The 13 crystals that contain molybdenum below are listed with their density and maximum atomic spin moment, computed by PBE in GPAW 26.7.0.

```
crystal        structure  density (g/cm³)  max. spin moment of an atom (μB)
Ba2MnMoO6          Fm-3m             6.26                              4.07
MoSO        half-Heusler             5.67                              1.70
Co6WMo            P4/mmm            11.32                              0.34
Hf2TiMoSi2        P2_1/m             9.07                              0.32
VMoN2             P4/mmm             7.58                              0.79
GaMo4Se8           F-43m             6.62                              0.20
PdMoSi      half-Heusler             7.36                              1.48
Ti2FeMo             P2/m             7.06                              0.84
NbV2MoS8            Pmmm             4.05                              0.58
AlMo4Se8             R3m             6.38                              0.22
FeMo4Se8           F-43m             6.64                              3.19
MnNi2Mo           P4/mmm             8.83                              3.09
MnMo                Cmmm             9.14                              1.64
```

The data show no systematic dependence of density on maximum atomic spin moment. Compared with measurement, PBE usually gives slightly larger volumes and therefore slightly lower densities.